## Crystals of space group P4/mmm and their calculated Young's modulus and basal-plane product of resistivity and mean free path

The Young's modulus and basal-plane product of resistivity and mean free path of 15 crystals of space group P4/mmm, calculated at the r2SCAN level with the unnamed plane-wave code, are listed in the table.

```
crystal,Young's modulus (GPa),basal-plane product of resistivity and mean free path (×10⁻¹⁶ Ω m²)
Ti3Cu2Mo,114.17,7.814
Cu2AgRh,123.23,8.372
Hf2AlCu,135.57,10.445
NiRuSi4,142.70,11.200
TiAl2Ag,168.18,16.813
ZrTaAl2,180.08,11.337
Al2NiCu,195.46,10.188
TiGa,197.48,8.992
NbMo,208.07,6.675
Ta3AlRu2,237.93,10.641
TaAlCo2,273.17,8.358
NiW,283.72,5.767
TaWGe4,338.26,15.684
CuIr2W,347.12,5.346
TaWSi2Ge2,378.12,17.856
```

Within this table, the Young's modulus shows no systematic dependence on the basal-plane product of resistivity and mean free path. The Young's moduli range from 114.17 GPa for Ti3Cu2Mo to 378.12 GPa for TaWSi2Ge2.